**Elastic constant C33 and elastic constant C13 of crystals of four elements**

Values of elastic constant C33 and elastic constant C13 for 17 crystals of four elements follow. They were calculated with PET-MAD-S 1.6 in UPET.

```
crystal      structure  C33 (GPa)  C13 (GPa)
Cs2LiGaI6       P4/mmm       22.7        7.3
Cs2ScAgCl6      P4/mmm       26.9        9.5
SnPb3Te2Se2        R3m       53.8       32.5
AlGaTlSb3         P3m1       90.5       26.3
TiSn3TeS7          R3m       97.8       28.4
In7Sb2As4P         R3m       99.4       30.9
AlInSbAs           R3m       99.5       28.9
AlGa2SbP2        I-4m2      105.7       49.2
Mg2SnPb2S5         R3m      109.5       44.6
Zn4CdSeS4          R3m      126.8       42.3
GaCu2BS4           I-4      133.3       73.5
NaPdPtSb          P3m1      165.3       54.4
GaPb2SbO6       P4/mmm      253.0      104.2
AlGaIn2N4         P3m1      328.8       96.9
GaTlAg2O4        P-3m1      341.6       84.2
V6AlSiC4         P-6m2      372.8      116.4
Nb2V2CN3          P3m1      711.9      153.0
```

On the whole, the elastic constant C33 is higher where the elastic constant C13 is higher. The trend does not hold for SnPb3Te2Se2 and TiSn3TeS7. SnPb3Te2Se2 has the higher elastic constant C13, 32.5 GPa against 28.4 GPa, but its elastic constant C33 is lower, 53.8 GPa against 97.8 GPa.